Point defects in crystals that contain barium: gap between filled and empty levels and substitution energy

This table holds the gap between filled and empty levels and substitution energy of 9 point defects in crystals that contain barium. The numbers come from LDA calculations run in VASP.

| crystal | crystal structure | defect | gap between filled and empty levels (eV) | substitution energy (eV) |
|---|---|---|---|---|
| Ba3W2O9 | R-3c | Sr-doped, cell of 28 atoms | 3.373 | 0.22 |
| BaZrO3 | cubic perovskite | Ca-doped, cell of 35 atoms | 3.180 | 0.71 |
| BaCaCl2F2 | P4mm | O-doped, cell of 24 atoms | 0.175 | 3.88 |
| BaSnO3 | cubic perovskite | F-doped, cell of 40 atoms | 0.000 | -0.23 |
| BaTiO3 | cubic perovskite | Nb-doped, cell of 40 atoms | 0.000 | 0.72 |
| BaY2O4 | spinel | Cs-doped, cell of 56 atoms | 0.000 | 4.99 |
| Ba2ScNbO6 | Fm-3m | La-doped, cell of 30 atoms | 0.000 | -0.14 |
| Ba2SrSn3O9 | P-3m1 | N-doped, cell of 30 atoms | 0.000 | 5.25 |
| BaCdAsF | P4/nmm | In-doped, cell of 32 atoms | 0.000 | 0.79 |

The substitution energy is highest for N-doped Ba2SrSn3O9 (5.25 eV) and lowest for F-doped BaSnO3 (-0.23 eV). In this table, substitution energy and gap between filled and empty levels show no clear relation. Similar substitution energy does not mean similar gap between filled and empty levels. Ca-doped BaZrO3 has 0.71 eV and Nb-doped BaTiO3 has 0.72 eV. But the gap between filled and empty levels is 3.180 eV for Ca-doped BaZrO3 and 0.000 eV for Nb-doped BaTiO3.

The defects are neutral. Their energies are for atoms exchanged with the pure elements.